I ran PBEsol calculations in VASP for 6 crystals that contain tungsten. The table gives their maximum atomic spin moment, formation energy and mean nearest-neighbour distance.

```
crystal    structure  max. spin moment of an atom (μB)  formation energy (eV/atom)  mean nearest-neighbour distance (Å)
MnAl2W        P4/mmm                               2.5                     -0.0303                                2.705
Co5W2Mo         Cmmm                               1.0                      0.0300                                2.533
TiCo4W          Pmma                               0.4                     -0.1733                                2.427
MnFeW2Si4     Pmc2_1                               1.2                     -0.1333                                2.392
V3WO8           Cmmm                               1.4                     -2.3838                                1.924
WMoO5           C2/m                               0.6                     -2.0773                                1.890
```

The mean nearest-neighbour distance of MnAl2W is the largest here, 2.705 Å. The mean nearest-neighbour distance of WMoO5 is the smallest, 1.890 Å. Crystals with a higher formation energy mostly have a larger mean nearest-neighbour distance as well. It is a tendency, not a strict rule. Co5W2Mo is one case that doesn't fit. Its formation energy of 0.0300 eV/atom is higher than the -0.0303 eV/atom of MnAl2W. Its mean nearest-neighbour distance of 2.533 Å is smaller than the 2.705 Å of MnAl2W.